A comparison of mean nearest-neighbour distances in crystals that contain selenium

The table gives calculated values of the mean nearest-neighbour distances for 14 crystals that contain selenium. The calculations were done in GPAW with PBE+D3(BJ). It should be said that the mean atomic mass is taken from the formula and not from the calculations.

| crystal | mean atomic mass (u) | mean nearest-neighbour distance (Å) |
|---|---|---|
| Bi2Se2S (R-3m) | 121.59 | 2.8761 |
| ZrHf2Se6 (P-31m) | 102.45 | 2.6707 |
| Ta2NbTe4Se2 (Cm) | 124.79 | 2.6417 |
| Ta2InBiSe8 (P2) | 109.79 | 2.6176 |
| HfGeSn3Se5S5 (P3m1) | 77.49 | 2.6047 |
| Zr4Se3S5 (P3m1) | 63.51 | 2.5959 |
| WMoTe2SeS (P3m1) | 107.67 | 2.5577 |
| NbW2MoSe8 (P3m1) | 99.03 | 2.5454 |
| Ga2TeSe (Cm) | 86.50 | 2.5101 |
| NbPtSe2S2 (P3m1) | 85.01 | 2.4806 |
| GeSeS (P2/m) | 61.22 | 2.4731 |
| MoSeS (P3m1) | 68.99 | 2.4533 |
| W2Mo2SeS7 (P3m1) | 71.91 | 2.4148 |
| VWSeS3 (P3m1) | 68.32 | 2.3998 |

- When the crystals are compared, those with a higher mean atomic mass usually also show a larger mean nearest-neighbour distance, though there may be exceptions.
- An exception is NbPtSe2S2: its mean atomic mass is higher than that of Zr4Se3S5 (85.01 u against 63.51 u), yet its mean nearest-neighbour distance is smaller (2.4806 Å against 2.5959 Å).
- NbW2MoSe8 and HfGeSn3Se5S5 also go against the tendency. Although NbW2MoSe8 has a higher mean atomic mass than HfGeSn3Se5S5, at 99.03 u versus 77.49 u, the mean nearest-neighbour distance of NbW2MoSe8 is smaller, with 2.5454 Å against 2.6047 Å for HfGeSn3Se5S5.
- Bi2Se2S has the largest mean nearest-neighbour distance in the table (2.8761 Å), while the smallest mean nearest-neighbour distance belongs to VWSeS3 (2.3998 Å).